### Table of surface energy and work function for films that contain oxygen

Table lists 9 films that contain oxygen with surface energy and work function, calculated with PBEsol in Quantum ESPRESSO 7.5.

| crystal | crystal structure | film | surface energy (J/m²) | work function (eV) |
|---|---|---|---|---|
| CuAgO4(110) | Imma | 6.1 Å | 0.43 | 6.923 |
| HfWO4(101) | P4/mmm | 11.5 Å | 1.04 | 3.807 |
| Na4IrO4(001) | I4/m | 9.4 Å | 0.50 | 3.261 |
| SiGeAs2O(010) | Cc | 9.5 Å | 0.57 | 5.116 |
| Li3AlGa2O6(100) | C2/m | 8.4 Å | 2.21 | 5.231 |
| Sr2CuO3(001) | Immm | 6.3 Å | 0.65 | 2.115 |
| CoNiO2(11-20) | R-3m | 7.0 Å | 1.52 | 4.542 |
| HfTaO4(101) | P4/mmm | 11.5 Å | 1.02 | 3.225 |
| WO2(001) | P4_2/mnm | 4.0 Å | 2.00 | 3.204 |

The largest work function belongs to CuAgO4(110) (6.923 eV) and the smallest to Sr2CuO3(001) (2.115 eV). The table gives no clear link between surface energy and work function.